Point defects in crystals that contain iridium: maximum shift of a host atom, defect formation energy and density of states near the Fermi level

Calculations with r2SCAN in VASP gave maximum shift of a host atom, defect formation energy and density of states near the Fermi level for 9 point defects in crystals that contain iridium, as tabulated below.

<table>
<tr><th>crystal</th><th>crystal structure</th><th>defect</th><th>max. shift of a host atom (Å)</th><th>defect formation energy (eV)</th><th>DOS within 0.4 eV of the Fermi level (states/eV per atom)</th></tr>
<tr><td>Zr2Ir</td><td>I4/mcm</td><td>Zr-on-Ir antisite, cell of 24 atoms</td><td>0.089</td><td>1.2</td><td>1.0</td></tr>
<tr><td>LiBeCuIr</td><td>F-43m</td><td>Be-on-Ir antisite, cell of 32 atoms</td><td>0.095</td><td>1.2</td><td>0.2</td></tr>
<tr><td>ScIr2</td><td>cubic Laves</td><td>Sc vacancy, cell of 23 atoms</td><td>0.327</td><td>1.5</td><td>0.8</td></tr>
<tr><td>Nb3Ir</td><td>Pm-3n</td><td>Ir-on-Nb antisite, cell of 32 atoms</td><td>0.049</td><td>2.0</td><td>0.7</td></tr>
<tr><td>Hf2PtIrSi2</td><td>Pmc2_1</td><td>Si-on-Ir antisite, cell of 24 atoms</td><td>0.177</td><td>2.3</td><td>0.4</td></tr>
<tr><td>IrRu5</td><td>R32</td><td>Ru vacancy (next to 3 Ir and 9 Ru), cell of 23 atoms</td><td>0.048</td><td>2.6</td><td>0.9</td></tr>
<tr><td>MgIr2Si</td><td>Heusler</td><td>Ir-on-Mg antisite, cell of 32 atoms</td><td>0.021</td><td>3.4</td><td>0.4</td></tr>
<tr><td>IrRuO4</td><td>P-42_1m</td><td>O vacancy (next to 2 Ir and 1 Ru), cell of 23 atoms</td><td>0.244</td><td>3.7</td><td>0.5</td></tr>
<tr><td>Ir</td><td>fcc</td><td>Ir interstitial, cell of 28 atoms</td><td>0.373</td><td>11.3</td><td>0.9</td></tr>
</table>

Values of density of states near the Fermi level range from 0.2 states/eV per atom for the Be-on-Ir antisite in LiBeCuIr to 1.0 states/eV per atom for the Zr-on-Ir antisite in Zr2Ir. Knowing maximum shift of a host atom gives no clear indication of density of states near the Fermi level for these crystals. Energies are for neutral defects, referenced to the pure elements as the source and sink of atoms.